# Density of states near the Fermi level and work function calculated for films with (110) faces

Using CP2K 2026.2, the density of states near the Fermi level and work function were calculated at the LDA level for 10 films with (110) faces, and the values are summarised in the following table. The crystal structures used in these calculations had previously been relaxed with PBEsol.

| crystal | crystal structure | film | DOS within 0.2 eV of the Fermi level (states/eV per atom) | work function (eV) |
|---|---|---|---|---|
| ZrN(110) | rock salt | 6.4 Å | 0.4 | 3.35 |
| In4Cu(110) | Ccce | 5.4 Å | 0.5 | 4.34 |
| Ti2HgSn(110) | Pmmm | 9.7 Å | 1.0 | 4.50 |
| Ti2CuAg(110) | P4mm | 8.9 Å | 0.9 | 4.56 |
| ScP(110) | rock salt | 9.3 Å | 0.3 | 4.56 |
| TiVGe4(110) | F222 | 4.2 Å | 0.6 | 4.61 |
| CdCoNiGe(110) | P4mm | 6.0 Å | 0.8 | 4.67 |
| Ti2AlMo(110) | Heusler | 6.7 Å | 1.1 | 4.74 |
| MnGa(110) | P4/mmm | 11.3 Å | 0.7 | 4.76 |
| Ni2SiGe(110) | Pmm2 | 6.8 Å | 0.4 | 4.84 |

Values of the work function range from 3.35 eV for ZrN(110) to 4.84 eV for Ni2SiGe(110). No clear relationship between the density of states near the Fermi level and the work function is apparent in this table.